Listing of effective electron mass, band gap and effective hole mass for crystals that contain aluminium

Runs with r2SCAN in VASP 6.6.1 give the effective electron mass, band gap and effective hole mass of 6 crystals that contain aluminium shown below. These calculations use structures relaxed earlier with PBEsol. Unlike the other values, the mean atomic mass follows directly from the formula.

| crystal | structure | mean atomic mass (u) | electron mass (mₑ) | band gap (eV) | hole mass (mₑ) |
|---|---|---|---|---|---|
| Sc3Al2GaN6 | Cm | 29 | 1.1 | 2.98 | 1.5 |
| AlBN2 | P3m1 | 16 | 0.5 | 4.74 | 0.8 |
| Al4C3 | R-3m | 21 | 0.3 | 1.68 | 0.7 |
| AlBiSe3 | R3c | 95 | 0.5 | 1.25 | 0.5 |
| YAlN2 | C2/m | 36 | 0.4 | 1.34 | 0.4 |
| YSc2AlN4 | P2/m | 33 | 0.3 | 0.67 | 0.4 |

Crystals with a larger band gap tend to have a larger effective hole mass as well. Not every pair follows the rule. The band gap of AlBN2 is larger than that of Sc3Al2GaN6, 4.74 eV against 2.98 eV, yet its effective hole mass, 0.8 mₑ, is smaller than that of Sc3Al2GaN6, 1.5 mₑ.